We start with 7 crystals of space group P-3m1 that contain tungsten. Their formation energy and density were calculated with PBE in VASP 6.6.1, and the table shows the results.

| crystal | formation energy (eV/atom) | density (g/cm³) |
|---|---|---|
| NbWMo | -0.08 | 12.45 |
| HfW2N3 | -0.44 | 15.17 |
| Ta2Co9W | -0.18 | 12.57 |
| Cs2HfWCl6 | -1.30 | 4.80 |
| CrW2 | 0.44 | 15.35 |
| Cs2ZrWCl6 | -1.34 | 4.27 |
| Cs2TiWCl6 | -1.31 | 4.17 |

CrW2 stands out with the highest formation energy in the table (0.44 eV/atom), while the lowest formation energy belongs to Cs2ZrWCl6 (-1.34 eV/atom). If you sort the table by density, you will find that a higher density generally means a higher formation energy. Look at HfW2N3 and NbWMo to see that the rule is not strict: HfW2N3 has a higher density (15.17 g/cm³ against 12.45 g/cm³), but a lower formation energy (-0.44 eV/atom against -0.08 eV/atom). Averaged over the 3 crystals that contain chlorine, the formation energy is -1.32 eV/atom. For the remaining crystals the average is -0.07 eV/atom. HfW2N3 and CrW2 have nearly the same density, 15.17 g/cm³ and 15.35 g/cm³, but clearly different values of formation energy: -0.44 eV/atom and 0.44 eV/atom. The series Cs2TiWCl6 -1.31 eV/atom, Cs2ZrWCl6 -1.34 eV/atom, Cs2HfWCl6 -1.30 eV/atom shows no steady group trend: as the element that changes moves down its group, the formation energy goes up at some steps and down at others.